This table holds density and volume per atom for 14 crystals of four elements. The values come from vdW-DF-cx calculations run in SIESTA. Whether all of these crystals can be made is not something these calculations tell us, and some are known only on paper.

| crystal | density (g/cm³) | volume per atom (Å³) |
|---|---|---|
| TiBN2Cl (I-4m2) | 3.388 | 12.0 |
| ZrTiV4Si12 (P2) | 4.623 | 13.6 |
| GaBSbN (P-6m2) | 5.082 | 17.7 |
| AlInSbN (R3m) | 5.249 | 22.0 |
| In4SbAs2P (R3m) | 5.288 | 29.9 |
| Sr2TiSnO6 (P4/mmm) | 5.678 | 12.8 |
| Li2BiSbO6 (R3) | 5.968 | 12.3 |
| LiTaCu2Te4 (P-42m) | 6.102 | 28.1 |
| Ti2CoPtSi4 (Pm) | 6.737 | 14.2 |
| Hf2TiTa2Se10 (P3m1) | 7.546 | 22.8 |
| Co2NiPdGe4 (Pm) | 8.563 | 13.9 |
| HfTiCN (P3m1) | 9.559 | 11.0 |
| HfTaMoC3 (C2/c) | 12.171 | 11.2 |
| NbPtIrW5 (Pmm2) | 18.384 | 15.8 |

The highest density in the table belongs to NbPtIrW5, at 18.384 g/cm³. At the other end is TiBN2Cl, with 3.388 g/cm³. Sorting the crystals by volume per atom leaves the densities without a clear trend. The mean atomic mass in u, divided by the volume per atom in Å³ and multiplied by 1.6605, gives the density in g/cm³.